Crystals that contain cobalt: degree of spin polarisation near the Fermi level and net spin moment per atom

We calculated the degree of spin polarisation near the Fermi level and net spin moment per atom of 9 crystals that contain cobalt with TPSS. The calculations used VASP 6.6.1. The table gives the results. Before these calculations, all structures had been relaxed with r2SCAN.

| crystal | structure | degree of spin polarisation (%) | net moment per atom (μB) |
|---|---|---|---|
| CoCu2Sn | Heusler | 49.4 | 0.34 |
| CoWPb2O6 | Fm-3m | 100.0 | 0.30 |
| Y3CoO6 | P-62m | 84.5 | 0.33 |
| CoNi2Pt3Si3 | I-4m2 | 11.7 | 0.07 |
| In2Co3Bi2 | C2/m | 27.8 | 0.45 |
| Ba2CoWO6 | Fm-3m | 100.0 | 0.30 |
| La2TiCoO6 | Fm-3m | 78.8 | 0.30 |
| CoNi2Ir3Si3 | P3m1 | 18.2 | 0.20 |
| Co4PtGe | P-6m2 | 57.3 | 1.00 |

The degree of spin polarisation near the Fermi level does not follow the net spin moment per atom in any clear way here.